The data cover 11 crystals of space group P4mm that contain oxygen. For each one the table gives the volume per atom and band gap. We calculated them with PBEsol, using CP2K 2026.2.

```
crystal    volume per atom (Å³)  band gap (eV)
CaTi2SnO6                 12.19           1.29
K2TaNbO6                  12.70           1.43
Ca2ZrTiO6                 12.96           2.21
Ti2SnPbO6                 13.02           0.97
SrCaNb2O6                 13.07           0.00
BaCaNb2O6                 13.40           0.00
SrHfO3                    13.65           3.78
NbSnPb2O6                 15.00           0.00
KVSO2                     16.66           0.15
KTaSO2                    18.01           2.18
KNbSO2                    18.28           1.53
```

The largest volume per atom belongs to KNbSO2 (18.28 Å³). The smallest volume per atom belongs to CaTi2SnO6 (12.19 Å³). In this table, the band gap says little about the volume per atom.